The table below lists the Fermi velocities of 13 crystals that contain nickel, as calculated with LDA in FLEUR. These calculations were based on structures that had earlier been relaxed with PBE. No calculation was needed for the mean atomic mass, which was derived from the formula of each crystal.

```
crystal               mean Fermi velocity (×10⁵ m/s)  mean atomic mass (u)
Ni3Si (Cu3Au type)                               1.6                  51.0
MnCoNi2 (Pmmm)                                   1.9                  57.8
CoNiO2 (R-3m)                                    2.0                  37.4
Ni3Pt (Fm-3m)                                    2.2                  92.8
NiAg (WC type)                                   2.8                  83.3
CoNiRu (I4mm)                                    2.9                  72.9
Mn2NiAu (P4/mmm)                                 3.8                  91.4
NiRu (CsCl type)                                 3.9                  79.9
FeNi (P4/mmm)                                    4.1                  57.3
MnNi2Sb (Heusler)                                4.2                  73.5
Ni2Si (antifluorite)                             4.4                  48.5
AlNiCu2 (P2/m)                                   5.4                  53.2
GaNi (CsCl type)                                 6.7                  64.2
```

No clear relation between the mean atomic mass and the Fermi velocity was apparent in this table. Averaged over the 3 crystals that contain cobalt, the Fermi velocity was 2.3 ×10⁵ m/s, and over the remaining ones 3.9 ×10⁵ m/s. No crystal in the table exceeded GaNi in Fermi velocity (6.7 ×10⁵ m/s), and none fell below Ni3Si (1.6 ×10⁵ m/s). For MnCoNi2 and FeNi, the mean atomic mass was close (57.8 u and 57.3 u), whereas the Fermi velocity was not: 1.9 ×10⁵ m/s for MnCoNi2 and 4.1 ×10⁵ m/s for FeNi.